For 10 crystals that contain sulfur, band gap and volume per atom were calculated with r2SCAN+rVV10 using the unnamed plane-wave code. The results are listed below. Unlike the other columns, mean atomic mass follows from the formula alone.

```
crystal           mean atomic mass (u)  band gap (eV)  volume per atom (Å³)
Ge2SeS (Pmc2_1)                   64.1            1.2                22.392
HfSeS (C2/m)                      96.5            1.0                23.869
WSeS (P-6m2)                      98.3            0.8                19.338
GeBiSb3S7 (P3m1)                  72.6            0.6                23.901
TiS3 (P2_1/m)                     36.0            0.5                18.580
In2Ge2S5 (P-3m1)                  59.5            0.0                21.993
GeSO (P4/nmm)                     40.2            0.0                13.835
Sn4Se3S (Pmmm)                    93.0            0.0                26.164
TaPtSe2S2 (C2/m)                  99.7            0.0                21.685
Hf3MoS8 (P-3m1)                   74.0            0.0                21.192
```

In this table, volume per atom and band gap show no clear relation. For Ge2SeS and In2Ge2S5, volume per atom is nearly equal at 22.392 Å³ and 21.993 Å³, while band gap differs clearly, 1.2 eV against 0.0 eV.